Density, formation energy and volume per atom across a set of crystals that contain selenium

What follows is a table of 10 crystals that contain selenium together with their density, formation energy and volume per atom. The values are not measured but calculated, using LDA as implemented in CP2K 2026.2. Unlike the other columns, the mean atomic mass requires no calculation of this kind, since it is fixed by the formula alone.

| crystal | mean atomic mass (u) | density (g/cm³) | formation energy (eV/atom) | volume per atom (Å³) |
|---|---|---|---|---|
| Fe2TeSe3 (Pm) | 79 | 7.8 | −0.333 | 16.931 |
| Sn2SeS3 (Cm) | 69 | 5.1 | −0.446 | 22.362 |
| Mg3Te2Se (C2/m) | 68 | 4.7 | −0.913 | 23.953 |
| Mg3Cd3Se2S4 (P3m1) | 58 | 3.9 | −0.968 | 24.555 |
| Sb2Se3 (C2/m) | 96 | 6.2 | −0.187 | 25.607 |
| Ga2TeSe (P-6m2) | 87 | 5.4 | −0.420 | 26.584 |
| BiSbTeSeS (P2/m) | 114 | 6.9 | −0.212 | 27.369 |
| HgCdSe2 (P-4m2) | 118 | 7.0 | −0.361 | 27.842 |
| Bi2TeSe2 (C2/m) | 141 | 8.0 | −0.291 | 29.339 |
| HgSnSe2 (P-4m2) | 119 | 6.2 | −0.071 | 31.955 |

Comparing the volume per atom with the mean atomic mass, one finds that the two mostly rise together, a larger volume per atom going with a higher mean atomic mass in most of the table. Compare Mg3Cd3Se2S4 and Fe2TeSe3. Although the volume per atom of Mg3Cd3Se2S4 is larger (24.555 Å³ against 16.931 Å³), its mean atomic mass (58 u) is lower than the 79 u of Fe2TeSe3. Among these crystals the volume per atom is largest for HgSnSe2, at 31.955 Å³, and smallest for Fe2TeSe3, at 16.931 Å³.